I calculated the outward shift of the neighbours and maximum gap near the Fermi level for 9 lithium vacancies with PBE, using GPAW, and put the results in the table below.

```
crystal    crystal structure                                                                                 defect  mean outward shift of neighbours (Å)  max. gap near the Fermi level (eV)
LiBr               NiAs type                                                           Li vacancy, cell of 47 atoms                                 0.090                                4.93
Li4SiGeS6                 Cm                                             Li vacancy (site 1 of 2), cell of 35 atoms                                -0.056                                2.15
LiGaSeS                 P3m1                                                           Li vacancy, cell of 35 atoms                                -0.011                                0.89
Li2Zn2AsP                R3m  Li vacancy (10-fold site), +1.2% biaxial strain in the (0001) plane, cell of 23 atoms                                -0.051                                0.85
NaLiS2                  P3m1                                             Li vacancy (site 3 of 4), cell of 47 atoms                                 0.129                                0.96
Li5CuCl6                P3m1                                             Li vacancy (site 3 of 5), cell of 35 atoms                                 0.172                                2.58
LiH                rock salt                                                           Li vacancy, cell of 53 atoms                                 0.126                                3.09
K4Li2AsP                Amm2                    Li vacancy, −3% biaxial strain in the (001) plane, cell of 31 atoms                                 0.195                                0.40
Li2S                    Immm                  Li vacancy, +3.6% biaxial strain in the (110) plane, cell of 23 atoms                                 0.081                                3.42
```

I don't see any clear relation between the outward shift of the neighbours and the maximum gap near the Fermi level in this table. The outward shift of the neighbours ranges from -0.056 Å for the Li vacancy in Li4SiGeS6 up to 0.195 Å for the Li vacancy in K4Li2AsP.